# Change in volume per atom and density of states near the Fermi level in a set of point defects in crystals that contain niobium

The table below lists the change in volume per atom and density of states near the Fermi level of 17 point defects in crystals that contain niobium, all of which were calculated with PBE in CP2K.

```
crystal     crystal structure                                              defect  change in volume (%)  DOS within 0.4 eV of the Fermi level (states/eV per atom)
NbC                    I4/mmm    12.5% S, +1.6% biaxial strain in the (001) plane                 2.651                                                      0.314
TaNbAl6                  C2/m                                            4.17% Sn                 1.513                                                      0.196
Nb3Al                   Pm-3n                                            12.5% Mg                 0.676                                                      1.288
Nb2C                CdI2 type                                             16.7% N                -0.440                                                      0.448
Ti2NbWO8                   Pm                                             6.25% F                 1.125                                                      0.372
TiNbAlC                 P-3m1                                               25% N                -1.038                                                      0.374
Ta3NbN4                    Pm                                            16.7% Zr                 2.462                                                      0.323
TaNb3As2P2               Pmm2                                            12.5% Si                -0.241                                                      0.304
NbN                   WC type                                              25% Bi                13.567                                                      0.396
TaNb3N4                  Fmm2                                             12.5% B                 1.808                                                      0.349
NbGa3                  I4/mmm                                              20% Mo                -0.800                                                      0.278
ZrNbCN                    R3m                                             14.3% B                 0.696                                                      0.325
NbSb2                    C2/m                                             16.7% W                -0.949                                                      0.312
Nb                        bcc                                            12.5% Mn                -5.307                                                      1.182
TaNb5N6                   R32                                              20% Bi                 8.155                                                      0.348
TiNbGe2                  Amm2                                              25% Ag                 1.734                                                      0.678
NbP                   WC type  12.5% Cr, +1.5% biaxial strain in the (0001) plane                -1.753                                                      0.379
```

Comparing the change in volume per atom with the density of states near the Fermi level, no clear relation between the two can be seen for these crystals.